For 15 crystals of space group C2/m, the density and mean nearest-neighbour distance given here were obtained from calculations with PET-MAD-S 1.6+D3(BJ), performed in UPET 0.3.1.

| crystal | density (g/cm³) | mean nearest-neighbour distance (Å) |
|---|---|---|
| Bi2Sb2Te5S | 6.79 | 3.00 |
| BiBr | 6.77 | 2.94 |
| InSe | 5.99 | 2.67 |
| Sn2Se3S | 5.52 | 2.64 |
| ZrHfPt2Se8 | 7.70 | 2.58 |
| HfPtSe4 | 8.12 | 2.57 |
| ZrHfSn2S8 | 4.57 | 2.55 |
| TiSn2S6 | 4.04 | 2.50 |
| Sc4InN5 | 5.30 | 2.22 |
| YSc4N5 | 4.76 | 2.21 |
| Sc4GaN5 | 4.91 | 2.19 |
| Sc4AlN5 | 4.35 | 2.15 |
| Rb2WO4 | 4.99 | 2.08 |
| Ti3GeO8 | 4.74 | 1.91 |
| ZrHfMo4O16 | 4.70 | 1.78 |

In general, the density tends to be higher where the mean nearest-neighbour distance is larger. A counterexample is provided by ZrHfSn2S8 and Rb2WO4. With a mean nearest-neighbour distance of 2.55 Å, ZrHfSn2S8 exceeds the 2.08 Å of Rb2WO4 in this respect, yet its density is lower: 4.57 g/cm³, as opposed to 4.99 g/cm³ for Rb2WO4. The highest density in the table belongs to HfPtSe4, with 8.12 g/cm³. The lowest density is that of TiSn2S6, with 4.04 g/cm³.